## A look at band gaps in crystals that contain oxygen

Here are 6 crystals that contain oxygen, with their band gaps as calculated with r2SCANh using the unnamed plane-wave code. The structures themselves come from an earlier relaxation with PBE. Mean atomic mass comes straight from the formula rather than from the calculations.

```
crystal    structure  band gap (eV)  mean atomic mass (u)
TaVO4         Cmc2_1            2.6                 49.31
Ba2TiSnO6       Pmm2            3.2                 53.72
La2FeBiO6        R-3            2.0                 63.86
PbZrO3          I4/m            3.5                 69.28
HfO2          rutile            5.4                 70.16
HfO2        fluorite            5.2                 70.16
```

Looking at band gap alone, HfO2 (rutile) leads with 5.4 eV, and La2FeBiO6 trails with 2.0 eV. Where the mean atomic mass is higher, the band gap is mostly larger too. Not every pair fits. With a mean atomic mass of 63.86 u, La2FeBiO6 is ahead of TaVO4 at 49.31 u, but its band gap of 2.0 eV is smaller than the 2.6 eV of TaVO4.